We calculated the maximum shift of a host atom and outward shift of the neighbours of 8 point defects in crystals that contain copper with MEAM in LAMMPS and list the results below.

```
crystal  crystal structure                                                 defect  max. shift of a host atom (Å)  mean outward shift of neighbours (Å)
CuPt                  R-3m                    Cu-on-Pt antisite, cell of 32 atoms                           0.06                                −0.033
CuPt7                Fm-3m  Pt vacancy (next to 2 Cu and 10 Pt), cell of 31 atoms                           0.03                                −0.025
Co2Cu               I4/mmm                           Cu vacancy, cell of 26 atoms                           0.02                                −0.003
NiCu3                 Cmmm  Cu vacancy (next to 10 Cu and 2 Ni), cell of 31 atoms                           0.02                                −0.015
Cu3Pt           Cu3Au type                           Pt vacancy, cell of 31 atoms                           0.01                                −0.015
CuPd7                Fm-3m                           Cu vacancy, cell of 31 atoms                           0.01                                 0.009
Cu7Pd                 Pmmm             Cu vacancy (site 1 of 4), cell of 31 atoms                           0.01                                −0.004
NiCu7                Fm-3m                           Ni vacancy, cell of 31 atoms                           0.00                                 0.000
```

Ordered by outward shift of the neighbours, the crystals fall roughly into the reverse order of maximum shift of a host atom. One departure from this trend concerns the Cu vacancy in Co2Cu and the Pt vacancy in Cu3Pt. Although the outward shift of the neighbours of the Cu vacancy in Co2Cu is larger (−0.003 Å versus −0.015 Å), its maximum shift of a host atom is larger (0.02 Å versus 0.01 Å). The smallest outward shift of the neighbours, −0.033 Å, belongs to the Cu-on-Pt antisite in CuPt, and the largest, 0.009 Å, to the Cu vacancy in CuPd7. A mean outward shift of the neighbours of −0.024 Å is found for the 3 crystals that contain platinum, compared with −0.003 Å for all others.